### Crystals that contain aluminium: densities of states near the Fermi level

I calculated the densities of states near the Fermi level for 10 crystals that contain aluminium with r2SCAN, using GPAW 26.7.0, and list the results below. Before these calculations, I relaxed all structures with PBE. I did not calculate the mean atomic mass. It follows from the chemical formula.

\begin{tabular}{lrr}
\hline
crystal & mean atomic mass (u) & DOS within 0.2 eV of the Fermi level (states/eV per atom) \\
\hline
Mn3Al (Fm-3m) & 47.9 & 0.7 \\
TiAl2Ru3 (P-3m1) & 67.5 & 0.6 \\
Al2CoMo (P4/mmm) & 52.2 & 0.6 \\
AlCu (NiAs type) & 45.3 & 0.4 \\
AlPtW6 (Pm-3) & 165.6 & 0.4 \\
Al2CuRh (P4/mmm) & 55.1 & 0.3 \\
Al2CoCu (P4/mmm) & 44.1 & 0.3 \\
Al3Cu2 (P-3m1) & 41.6 & 0.2 \\
Al3AsN2 (P3m1) & 30.6 & 0.2 \\
Al2Ga2AsN3 (Cm) & 38.8 & 0.1 \\
\hline
\end{tabular}

Crystals with a higher mean atomic mass mostly have a higher density of states near the Fermi level as well. AlPtW6 goes against this. Its mean atomic mass is higher than that of Mn3Al (165.6 u against 47.9 u), yet its density of states near the Fermi level is lower (0.4 states/eV per atom against 0.7 states/eV per atom). I find the largest value of density of states near the Fermi level for Mn3Al, 0.7 states/eV per atom, and the smallest for Al2Ga2AsN3, 0.1 states/eV per atom.